## Calculated density, longitudinal speed of sound and bulk modulus of crystals that contain cobalt

Listed here are the density, longitudinal speed of sound and bulk modulus of 15 crystals that contain cobalt, as obtained from PET-OMat-S calculations run in UPET.

| crystal | structure | density (g/cm³) | longitudinal speed of sound (km/s) | bulk modulus (GPa) |
|---|---|---|---|---|
| CoPdGe2 | P2_1 | 9.0 | 4.032 | 105.90 |
| TiCo2Hg | Heusler | 10.9 | 4.390 | 154.85 |
| CoNiPd2Pt2 | P4mm | 14.2 | 4.456 | 182.09 |
| AlIn3Co2Ni2 | I4mm | 8.6 | 4.501 | 127.25 |
| CoPd3Pt2Si3 | Pm | 11.1 | 4.502 | 166.49 |
| FeCoPd2 | Cmmm | 10.0 | 4.801 | 130.63 |
| Co3RhRu | Cm | 10.6 | 4.921 | 109.24 |
| Co2AgRh | P3m1 | 10.1 | 4.939 | 159.65 |
| Al4CoAs4Se | R3m | 3.9 | 5.106 | 60.79 |
| Ti2CoW | P4/mmm | 9.6 | 5.169 | 175.31 |
| Co2Ni3Cu2 | Cm | 9.0 | 5.627 | 179.68 |
| LiFe3Co3SiGe3 | R3m | 7.3 | 5.815 | 148.09 |
| CoPdSi4 | P4/mmm | 5.4 | 5.951 | 132.46 |
| Al6Co | Immm | 3.5 | 6.351 | 95.00 |
| CoSi2 | I4/mmm | 5.3 | 6.569 | 167.18 |

There is a tendency for the longitudinal speed of sound to be lower when the density is higher. The tendency does not hold for Co3RhRu and CoPdGe2. With 10.6 g/cm³ against 9.0 g/cm³, Co3RhRu has the higher density, but with 4.921 km/s against 4.032 km/s, its longitudinal speed of sound is higher. No crystal in the table exceeds the longitudinal speed of sound of CoSi2, which is 6.569 km/s, and none falls below that of CoPdGe2, which is 4.032 km/s. If we separate the 4 crystals that contain silicon from the rest, their mean longitudinal speed of sound is 5.709 km/s, against 4.936 km/s for the rest.